Crystals of 5 elements: minimum direct gap and formation energy

Set: 6 crystals of 5 elements. Quantities: minimum direct gap and formation energy. Source: r2SCAN calculations in the unnamed plane-wave code. Whether each crystal can be made is not known from these calculations. Some are paper structures only.

| crystal | minimum direct gap (eV) | formation energy (eV/atom) |
|---|---|---|
| CuAgHgSiTe4 (I-4) | 0.189 | -0.143 |
| LaAg2SbSe2O2 (P4mm) | 0.603 | -1.390 |
| CaLaAgTeO6 (F-43m) | 0.667 | -1.897 |
| MgAu2SiSe3S (Cm) | 0.952 | -0.493 |
| BaNaZrBiO6 (F-43m) | 2.004 | -2.401 |
| BaSrTiSnO6 (Pmm2) | 3.540 | -2.943 |

A larger minimum direct gap usually goes with a lower formation energy in this table. Not all pairs follow the trend. MgAu2SiSe3S has a larger minimum direct gap than LaAg2SbSe2O2 (0.952 eV vs. 0.603 eV). Its formation energy is higher, though: -0.493 eV/atom vs. -1.390 eV/atom. Top of the range in formation energy: CuAgHgSiTe4, -0.143 eV/atom. Bottom: BaSrTiSnO6, -2.943 eV/atom.